# Calculated band gaps for crystals of space group P-4m2 that contain sulfur

This table holds calculated band gaps for 10 crystals of space group P-4m2 that contain sulfur. The method is GLLB-SC, and the program is GPAW. The crystal structures were relaxed beforehand with PBEsol, a different method from the one used here. Mean atomic mass is given for reference. It is determined by the formula, not computed.

```
crystal,mean atomic mass (u),band gap (eV)
ZnPbS2,84,1.451
ZnHgS2,83,1.469
ZrHfS4,66,1.762
Cd2SeS,84,1.811
BeHgS2,68,2.249
MgHgS2,72,2.435
Zn2SeS,60,2.886
Be2SeS,32,4.027
ZnBeS2,35,4.982
Mg2SeS,40,5.395
```

The band gap ranges from 1.451 eV for ZnPbS2 up to 5.395 eV for Mg2SeS. Crystals with a larger band gap mostly have a lower mean atomic mass. Compare MgHgS2 and ZrHfS4. The band gap of MgHgS2 is larger, 2.435 eV against 1.762 eV, but its mean atomic mass is higher: 72 u against 66 u. The 3 crystals that contain beryllium have a mean band gap of 3.753 eV. The others average 2.458 eV.